Volume per atom, maximum zone-centre phonon frequency without LO shift, minimum optical phonon frequency and band gap of crystals that contain strontium from calculation

The volume per atom, maximum zone-centre phonon frequency without LO shift, minimum optical phonon frequency and band gap in this table belong to 9 crystals that contain strontium and result from calculations with PBE in VASP.

| crystal | volume per atom (Å³) | max. phonon at Γ, no LO shift (cm⁻¹) | min. optical phonon at Γ (cm⁻¹) | band gap (eV) |
|---|---|---|---|---|
| SrZrHfSnO6 (R3m) | 14.660 | 800 | -107.60 | 3.283 |
| BaSrSO (R3m) | 24.871 | 298 | 74.76 | 2.223 |
| Sr2CaMoO6 (Fm-3m) | 14.422 | 817 | -178.08 | 2.049 |
| SrTiAl2O6 (R32) | 10.406 | 794 | -317.40 | 1.854 |
| Sr2FeH6 (Fm-3m) | 11.470 | 1636 | 135.97 | 1.253 |
| Sr4Sb2O (I4/mmm) | 31.147 | 284 | -45.32 | 0.985 |
| SrGaSiH (P3m1) | 19.020 | 1069 | 120.48 | 0.453 |
| Sr4N2O (I4/mmm) | 22.004 | 421 | -160.79 | 0.000 |
| SrAu2 (P6/mmm) | 26.185 | 115 | 48.09 | 0.000 |

You can see a tendency for the volume per atom to be smaller where the maximum zone-centre phonon frequency without LO shift is higher. The tendency breaks for SrGaSiH and SrTiAl2O6. With 1069 cm⁻¹ against 794 cm⁻¹, the maximum zone-centre phonon frequency without LO shift of SrGaSiH is higher, yet its volume per atom (19.020 Å³) is larger than that of SrTiAl2O6 (10.406 Å³). Sr4Sb2O has the largest volume per atom in the table, 31.147 Å³, and SrTiAl2O6 has the smallest, 10.406 Å³. Read each negative entry in the table as an imaginary frequency. If you find one, the structure is not stable in the form we computed.